Crystals that contain sulfur: calculated minimum direct gaps

This table holds the minimum direct gaps that I calculated for 9 crystals that contain sulfur. The calculations were done with LDA in SIESTA 5.4.2. All structures used here had first been relaxed with r2SCAN+D3(BJ). The mean atomic mass is given by the formula and was not part of the calculations.

| crystal | minimum direct gap (eV) | mean atomic mass (u) |
|---|---|---|
| Zn3In2S6 (P3m1) | 0.171 | 56.19 |
| ZrPtS4 (P2/m) | 0.772 | 69.09 |
| Zr2HfSnS8 (Cm) | 0.805 | 61.34 |
| Sn3Se2S4 (C2/m) | 0.993 | 71.37 |
| Mo4TeSe4S3 (Cm) | 1.084 | 76.96 |
| WMoSe2S2 (P3m1) | 1.406 | 83.64 |
| WMo3S8 (Imm2) | 1.499 | 60.68 |
| Hg3Bi2S2Cl8 (C2/m) | 2.942 | 91.16 |
| HgH3CSO3 (C2/c) | 3.164 | 32.85 |

I find the largest minimum direct gap for HgH3CSO3 (3.164 eV) and the smallest for Zn3In2S6 (0.171 eV). Within this set, the minimum direct gap does not follow the mean atomic mass in any recognizable manner.